The table below lists the outward shift of the neighbours and maximum shift of a host atom of 17 point defects in crystals that contain zinc, all calculated with PBE in VASP.

\begin{tabular}{lrrrr}
\hline
crystal & crystal structure & defect & mean outward shift of neighbours (Å) & max. shift of a host atom (Å) \\
\hline
ZnPd2 & Pnma & Pd-on-Zn antisite, cell of 24 atoms & 0.04 & 0.101 \\
ZnSiN2 & P3m1 & N vacancy (next to 3 Si and 1 Zn), cell of 35 atoms & -0.03 & 0.137 \\
MgZnGa4O8 & F-43m & Ga vacancy, cell of 27 atoms & 0.20 & 0.231 \\
ZnCdO2 & P3m1 & Zn vacancy (site 2 of 2), cell of 31 atoms & 0.23 & 0.243 \\
ZnFe2O4 & I4\_1/amd & O vacancy, cell of 27 atoms & 0.27 & 0.568 \\
MgZnO2 & R-3m & Zn-on-Mg antisite, −1.6\% biaxial strain in the (0001) plane, cell of 28 atoms & 0.03 & 0.031 \\
ZnCd4TeSe4 & R3m & Cd vacancy (site 1 of 4), cell of 29 atoms & -0.34 & 0.410 \\
ZnO & rock salt & Zn vacancy, cell of 31 atoms & 0.16 & 0.160 \\
ZnAl2Se4 & I-4 & Zn-on-Al antisite (site 2 of 2), cell of 35 atoms & 0.05 & 0.055 \\
ZnSiO3 & R32 & Si vacancy, cell of 39 atoms & 0.25 & 0.329 \\
Zn8Cu5 & I-43m & Zn vacancy (12-fold site), cell of 25 atoms & -0.10 & 0.422 \\
Zn6SeS5 & Cm & S vacancy (site 4 of 5), cell of 23 atoms & -0.16 & 0.752 \\
Zn5CdO6 & P3m1 & O vacancy (site 1 of 6), cell of 35 atoms & -0.17 & 0.453 \\
Mg3ZnN & Pm-3m & N vacancy, cell of 39 atoms & 0.05 & 0.083 \\
ZnNi & P4/mmm & Zn-on-Ni antisite, cell of 32 atoms & 0.03 & 0.063 \\
ZnInAg6 & P4/mmm & Zn vacancy, cell of 31 atoms & -0.01 & 0.048 \\
Mg14ZnAl & Amm2 & Mg vacancy (site 3 of 7), cell of 31 atoms & -0.04 & 0.335 \\
\hline
\end{tabular}

There is no obvious tendency linking outward shift of the neighbours and maximum shift of a host atom among these crystals. The 3 crystals that contain selenium have a mean outward shift of the neighbours of -0.15 Å. For the others, the mean is 0.07 Å.